# Log entry, oxygen-doped crystals: change in volume per atom, substitution energy and distance to the site's neighbours

This table holds the change in volume per atom, substitution energy and distance to the site's neighbours for 15 oxygen-doped crystals. None of it is measured: the numbers were computed with SevenNet-l3i5, using SevenNet.

```
crystal,crystal structure,defect,change in volume (%),substitution energy (eV),mean distance to neighbours (Å)
Ge3As4,P31c,"O-doped, cell of 28 atoms",-1.218,-1.5,2.022
Nb2PC,P6_3/mmc,"O-doped, cell of 32 atoms",0.164,-1.4,2.302
CaGaN,P4/nmm,"O-doped, cell of 24 atoms",-0.020,-3.1,1.953
TaNb2CN2,C2,"O-doped, +2.4% biaxial strain in the (100) plane, cell of 24 atoms",-0.601,-3.4,2.298
MgB2,P6/mmm,"O-doped, cell of 24 atoms",4.020,-1.8,1.841
AlN,P6_3/mmc,"O-doped, cell of 48 atoms",-0.045,-1.1,2.045
Zr3Sn3N8,R-3m,"O-doped, cell of 28 atoms",0.765,-2.5,2.282
Si3Ge3N8,P-6,"O-doped, cell of 28 atoms",0.016,-1.2,1.828
ZnGeN2,R3m,"O-doped, −0.8% biaxial strain in the (0001) plane, cell of 28 atoms",0.539,-2.7,2.012
Zr4Hf3N7,C2/m,"O-doped, cell of 28 atoms",-0.381,-1.4,2.284
Zr2AlN,P6_3/mmc,"O-doped, cell of 32 atoms",-0.453,-1.3,2.302
LaY2N3,P-3m1,"O-doped, cell of 24 atoms",-0.583,-3.5,2.570
ScGaN2,R-3m,"O-doped, cell of 28 atoms",0.950,-2.5,2.292
Hf2CN,P4/mmm,"O-doped, cell of 32 atoms",0.013,-1.3,2.345
ZrSiS,Cmme,"O-doped, +1.6% biaxial strain in the (110) plane, cell of 24 atoms",-1.617,-1.1,2.521
```

We see no clear connection between the substitution energy and the change in volume per atom in these crystals.

The defect energies refer to neutral defects, with atoms exchanged with the pure elements.